Density, formation energy and mean nearest-neighbour distance for a set of crystals that contain copper

For each of 11 crystals that contain copper the table gives density, formation energy and mean nearest-neighbour distance from SevenNet-0 calculations run in SevenNet.

| crystal | structure | density (g/cm³) | formation energy (eV/atom) | mean nearest-neighbour distance (Å) |
|---|---|---|---|---|
| CoCu2Mo | Amm2 | 9.3 | 0.19 | 2.55 |
| FeCu2SiTe4 | Fmm2 | 5.6 | −0.06 | 2.59 |
| ZnCu | Pmma | 8.3 | −0.09 | 2.59 |
| CuAgSi4P6 | Cm | 3.5 | −0.15 | 2.27 |
| Cu5AuBr6 | P3m1 | 5.7 | −0.27 | 2.45 |
| Al8Cu3Pt | C2 | 5.5 | −0.34 | 2.52 |
| Zr3Cu4Si2 | P-62m | 6.9 | −0.53 | 2.52 |
| Al8Co3Cu3Pt2 | Pmm2 | 7.7 | −0.58 | 2.53 |
| Cr2CuS4 | spinel | 4.1 | −0.67 | 2.30 |
| BaCu2O2 | I4_1/amd | 5.8 | −1.38 | 2.01 |
| Ca3Cu2HgO6 | P2/m | 5.7 | −1.66 | 2.08 |

On the whole, the formation energy is higher for crystals whose mean nearest-neighbour distance is larger. An exception: Al8Co3Cu3Pt2 has a larger mean nearest-neighbour distance than CuAgSi4P6 (2.53 Å against 2.27 Å), yet its formation energy is lower (−0.58 eV/atom against −0.15 eV/atom). For CoCu2Mo, the mean nearest-neighbour distance is 2.55 Å and the formation energy is 0.19 eV/atom. For Al8Co3Cu3Pt2, they are 2.53 Å and −0.58 eV/atom. The mean nearest-neighbour distances nearly agree, while the formation energies do not.